Listed below are the mean nearest-neighbour distance, formation energy and density of 7 crystals that contain selenium, each of them calculated at the revPBE+D3(BJ) level with VASP.

| crystal | structure | mean nearest-neighbour distance (Å) | formation energy (eV/atom) | density (g/cm³) |
|---|---|---|---|---|
| Bi2TeSe | P3m1 | 3.0071 | −0.2727 | 8.5 |
| Sb8Te10SeS | P-1 | 2.9700 | −0.1536 | 6.6 |
| CdSe | NiAs type | 2.8308 | −0.4684 | 7.0 |
| CdSe | rock salt | 2.8179 | −0.5096 | 7.1 |
| In2TeSe | R3m | 2.7518 | −0.3332 | 5.7 |
| Al2TeSe | R3m | 2.5389 | −0.3838 | 4.1 |
| Ga2TeSe | R3m | 2.5062 | −0.3892 | 5.4 |

There is a general tendency for the density to increase along with the mean nearest-neighbour distance: a larger mean nearest-neighbour distance usually goes together with a higher density. An exception can be seen in Sb8Te10SeS compared with CdSe (rock salt), since Sb8Te10SeS has a larger mean nearest-neighbour distance (2.9700 Å as opposed to 2.8179 Å) but a lower density (6.6 g/cm³ as opposed to 7.1 g/cm³). The series Al2TeSe 2.5389 Å, Ga2TeSe 2.5062 Å, In2TeSe 2.7518 Å replaces one element by its heavier counterparts in the same group, but the mean nearest-neighbour distance does not change monotonically along it. The largest mean nearest-neighbour distance in the table is found for Bi2TeSe, namely 3.0071 Å, and the smallest for Ga2TeSe, namely 2.5062 Å.